**Calculated elastic constant C44 and elastic constant C13 of crystals of space group R-3m**

For 15 crystals of space group R-3m, elastic constant C44 and elastic constant C13 were calculated with SIESTA 5.4.2 at the LDA level, and the results are collected below.

| crystal | C44 (GPa) | C13 (GPa) |
|---|---|---|
| CuPdO2 | 39.3 | 171.9 |
| Sc2CN | 132.4 | 122.9 |
| Ag3Au2 | 34.5 | 119.0 |
| YAgO2 | 9.9 | 91.0 |
| AlAg | 35.1 | 79.1 |
| CaCN2 | 0.6 | 65.5 |
| NbInS4 | 25.6 | 65.2 |
| PbSnS2 | 58.3 | 51.0 |
| Ga3Pb2S2 | 11.1 | 44.5 |
| Pb2TeSe | 50.1 | 42.3 |
| Sn2TeSe | 53.2 | 42.3 |
| SnC | 23.9 | 36.1 |
| LiAgH2 | 33.4 | 35.1 |
| Bi2S3 | 35.4 | 30.5 |
| Bi2Te2Se | 33.9 | 30.2 |

For elastic constant C13, the range runs from 30.2 GPa for Bi2Te2Se up to 171.9 GPa for CuPdO2. No clear connection between elastic constant C13 and elastic constant C44 appears in these results.